### Data on crystals of two elements: electron–phonon coupling constant, product of resistivity and mean free path and Debye temperature

This table collects the calculated electron–phonon coupling constant, product of resistivity and mean free path and Debye temperature of 16 crystals of two elements. All values come from PBEsol calculations carried out in the unnamed code.

| crystal | structure | electron–phonon coupling λ | resistivity × mean free path (×10⁻¹⁶ Ω m²) | elastic Debye temperature (K) |
|---|---|---|---|---|
| ScCu | CsCl type | 0.42 | 9.5 | 369.65 |
| PtRu2 | CdI2 type | 0.51 | 4.7 | 456.27 |
| VMo | CsCl type | 0.30 | 6.0 | 412.09 |
| V3Mo2 | R-3m | 0.37 | 7.4 | 422.77 |
| ScAs | rock salt | 0.12 | 37.4 | 411.38 |
| TiOs | CsCl type | 0.09 | 18.2 | 437.95 |
| AlRu | CsCl type | 0.37 | 5.5 | 533.09 |
| PtRu5 | R32 | 0.41 | 7.5 | 499.39 |
| Rh2W | Cmcm | 0.44 | 9.3 | 439.76 |
| NbMo | P4/mmm | 0.33 | 7.3 | 396.72 |
| ZrZn2 | cubic Laves | 0.73 | 9.7 | 365.32 |
| W3Mo | P4/mmm | 0.31 | 7.7 | 390.99 |
| AgAu | P4/mmm | 0.14 | 9.4 | 200.13 |
| LaMg2 | cubic Laves | 0.70 | 15.5 | 243.46 |
| ZnPt3 | Cu3Au type | 0.50 | 6.8 | 288.51 |
| Sc2N | I4_1/amd | 0.60 | 14.3 | 611.42 |

The largest electron–phonon coupling constant in the table belongs to ZrZn2, at 0.73, and the smallest to TiOs, at 0.09. Within this set of crystals, the product of resistivity and mean free path cannot be read off from the electron–phonon coupling constant.